# Calculated mean nearest-neighbour distance and surface energy for films with (001) faces that contain arsenic

Each row gives one of 14 films with (001) faces that contain arsenic, with the mean nearest-neighbour distance and surface energy calculated with PBEsol in GPAW 26.7.0.

| crystal | crystal structure | film | mean nearest-neighbour distance (Å) | surface energy (J/m²) |
|---|---|---|---|---|
| LiCoAs(001) | P4/nmm | 18.2 Å | 2.442 | 0.43 |
| AlAs(001) | rock salt | 10.5 Å | 2.560 | 0.47 |
| InAs(001) | rock salt | 8.5 Å | 2.787 | 0.48 |
| BiAsO4(001) | I4_1/a | 8.7 Å | 1.835 | 0.55 |
| Ti4ZnAs4Se(001) | I4/mmm | 10.1 Å | 2.459 | 0.60 |
| Mn2AgPdAs2(001) | P-4m2 | 19.5 Å | 2.614 | 0.74 |
| YAs(001) | rock salt | 5.8 Å | 2.840 | 0.77 |
| Al2GaAs3(001) | Immm | 11.2 Å | 2.538 | 0.85 |
| Ca3AsN(001) | Pnma | 10.0 Å | 2.452 | 0.86 |
| Ca3In2As4(001) | Pnnm | 6.5 Å | 2.752 | 0.89 |
| CoAs2(001) | P2_1/c | 8.0 Å | 2.260 | 1.17 |
| RhAs2(001) | P2_1/c | 11.2 Å | 2.393 | 1.20 |
| ZrAs2(001) | Pnma | 13.5 Å | 2.655 | 1.48 |
| RuAs(001) | Pnma | 9.5 Å | 2.444 | 1.67 |

The largest mean nearest-neighbour distance is found for YAs(001) and the smallest for BiAsO4(001), with 2.840 Å and 1.835 Å. Sorting the table by mean nearest-neighbour distance leaves the surface energy without a clear pattern. For Ca3AsN(001) and RuAs(001), the mean nearest-neighbour distance is close, at 2.452 Å and 2.444 Å. The surface energy, at 0.86 J/m² and 1.67 J/m², is not.